Here we collect calculated volume per atom, maximum zone-centre phonon frequency without LO shift and minimum optical phonon frequency for 11 crystals that contain aluminium. The calculations used SevenNet-0 and were run in SevenNet.

| crystal | structure | volume per atom (Å³) | max. phonon at Γ, no LO shift (cm⁻¹) | min. optical phonon at Γ (cm⁻¹) |
|---|---|---|---|---|
| AlGaAuSb3 | Imm2 | 30.5 | 292.1 | 30 |
| Al3Ga2As5 | R3m | 23.6 | 307.8 | 47 |
| CaZrAl2Se6 | I-42m | 22.5 | 323.4 | −124 |
| Al4Co2PtRu | Cmmm | 12.8 | 376.3 | 75 |
| Al3As2P | Imm2 | 22.6 | 386.0 | 105 |
| AlInS3 | P6_3/mmc | 21.2 | 388.3 | 50 |
| SrAl2PbO6 | R32 | 11.0 | 687.5 | −131 |
| LaScAl2O6 | I-42m | 10.4 | 747.4 | −190 |
| LiAlPb2O6 | Pmm2 | 14.0 | 815.3 | −190 |
| Al2Ga3BN6 | Cm | 10.3 | 821.7 | −180 |
| Sc2AlBiO6 | P-6m2 | 13.2 | 835.9 | −241 |

The volume per atom ranges from 10.3 Å³ for Al2Ga3BN6 to 30.5 Å³ for AlGaAuSb3. The maximum zone-centre phonon frequency without LO shift and the volume per atom tend to move in opposite directions here: a higher maximum zone-centre phonon frequency without LO shift usually comes with a smaller volume per atom. Compare Sc2AlBiO6 with LaScAl2O6. Although Sc2AlBiO6 has the higher maximum zone-centre phonon frequency without LO shift (835.9 cm⁻¹ versus 747.4 cm⁻¹), its volume per atom of 13.2 Å³ is larger than the 10.4 Å³ of LaScAl2O6. If we separate out the 4 crystals that contain oxygen, their mean volume per atom comes to 12.2 Å³, against 20.5 Å³ for the rest. Some entries in the phonon table are negative. Read these as imaginary frequencies, which tell us that the structure in its present form is not stable.